Using PBE+D3(BJ) calculations run in VASP, the effective electron mass, band gap and energy above the bulk were determined for 6 sheets that contain selenium. The results are shown below.

| crystal | form | electron mass (mₑ) | band gap (eV) | energy above the bulk (J/m²) |
|---|---|---|---|---|
| Hf2SeS3 | single layer | 0.380 | 0.83 | 0.40 |
| In6Se5S | single layer | 0.194 | 1.67 | 0.30 |
| Ga5InSe4S2 | single layer | 0.182 | 2.02 | 0.30 |
| Bi2SeS2 | 2 layers | 0.145 | 0.63 | 0.37 |
| GaIn5Te2Se4 | 2 layers | 0.142 | 0.81 | 0.32 |
| MgIn2Se4 | 2 layers | 0.123 | 0.59 | 0.30 |

At 2.02 eV, the band gap of Ga5InSe4S2 is largest among these crystals, and at 0.59 eV, that of MgIn2Se4 is smallest. In these crystals, a larger effective electron mass generally goes along with a larger band gap. A counterexample is provided by Hf2SeS3, whose effective electron mass of 0.380 mₑ is larger than the 0.182 mₑ of Ga5InSe4S2, while its band gap of 0.83 eV is smaller than that of Ga5InSe4S2, which is 2.02 eV.